Table of band gap and ionisation energy for films with (100) faces

Calculations with r2SCAN in VASP gave the band gap and ionisation energy of the 6 films with (100) faces listed here.

```
crystal	crystal structure	film	band gap (eV)	ionisation energy (eV)
SiO2(100)	rutile	8.4 Å	5.571	9.10
BaZrO3(100)	I4/mcm	9.0 Å	4.073	6.11
ZrO2(100)	P4_2/nmc	9.0 Å	3.484	5.34
AlGa4P5(100)	Imm2	7.8 Å	1.590	5.70
Ba2SnPbO6(100)	I4/m	5.9 Å	1.487	5.44
Si2Sn(100)	I-4m2	6.1 Å, H-capped	1.180	4.73
```

The table showed a tendency for crystals of higher ionisation energy to have a larger band gap. Not every crystal followed this tendency. AlGa4P5(100), with an ionisation energy of 5.70 eV, had a higher ionisation energy than ZrO2(100) (5.34 eV), yet its band gap of 1.590 eV was smaller than the 3.484 eV of ZrO2(100). Although the ionisation energy of ZrO2(100) (5.34 eV) was close to that of Ba2SnPbO6(100) (5.44 eV), the band gap differed markedly between them, 3.484 eV against 1.487 eV.